Computed maximum zone-centre phonon frequency without LO shift, transverse speed of sound and minimum optical phonon frequency across crystals of two elements

Here are 10 crystals of two elements with their maximum zone-centre phonon frequency without LO shift, transverse speed of sound and minimum optical phonon frequency. Every value was computed with PET-OMAD-S, and the runs were done in UPET 0.3.1.

```
crystal              max. phonon at Γ, no LO shift (cm⁻¹)  transverse speed of sound (km/s)  min. optical phonon at Γ (cm⁻¹)
CoSi2 (fluorite)                                      339                               4.1                              331
Ge11Pb (P3m1)                                         273                               2.3                               23
CaH2 (fluorite)                                       957                               4.2                              724
CuAu3 (Cu3Au type)                                    163                               1.4                               85
ZnS (P6_3mc)                                          336                               2.9                               56
Ta3Mo4 (C2/m)                                         263                               2.4                              103
Rb2S (antifluorite)                                   145                               1.6                               80
In4Se3 (R-3m)                                         134                               1.6                               35
Si3N4 (P6_3/m)                                       1027                               5.8                              173
TaMo (Cmmm)                                           220                               2.1                              160
```

The transverse speed of sound spans from 1.4 km/s for CuAu3 up to 5.8 km/s for Si3N4. The transverse speed of sound and the maximum zone-centre phonon frequency without LO shift follow each other fairly well. A higher transverse speed of sound usually means a higher maximum zone-centre phonon frequency without LO shift. An exception to this trend shows up with In4Se3 and CuAu3. Although In4Se3 has the higher transverse speed of sound of the two (1.6 km/s against 1.4 km/s), its maximum zone-centre phonon frequency without LO shift is lower, at 134 cm⁻¹ against 163 cm⁻¹.